Computed Drude plasma energy, product of resistivity and mean free path and volume per atom for crystals of two elements

For 7 crystals of two elements, we calculated the Drude plasma energy, product of resistivity and mean free path and volume per atom with PBE, using VASP, and the results are collected in the table below. The mean atomic mass in the table is not a calculated result, but follows directly from the chemical formula.

```
crystal   structure  mean atomic mass (u)  Drude plasma energy (eV)  resistivity × mean free path (×10⁻¹⁶ Ω m²)  volume per atom (Å³)
VAs       NiAs type                  62.9                     2.658                                      17.031                 15.26
CaTl3    Cu3Au type                 163.3                     7.088                                      10.049                 29.34
AlAg         P4/nmm                  67.4                     8.464                                       7.858                 17.01
NbMo           Imma                  94.4                     7.215                                       7.524                 16.83
CoCu         P4/mmm                  61.2                     6.356                                       7.325                 11.50
Co3Tc    Cu3Au type                  68.4                     5.479                                       5.429                 11.34
PdIr3    Cu3Au type                 170.8                     8.012                                       3.736                 14.67
```

In general, the volume per atom is larger where the product of resistivity and mean free path is larger, although the trend is not strict. An exception is VAs: its product of resistivity and mean free path is larger than that of AlAg (17.031 ×10⁻¹⁶ Ω m² against 7.858 ×10⁻¹⁶ Ω m²), yet its volume per atom is smaller (15.26 Å³ against 17.01 Å³). The volume per atom ranges from 11.34 Å³ for Co3Tc up to 29.34 Å³ for CaTl3.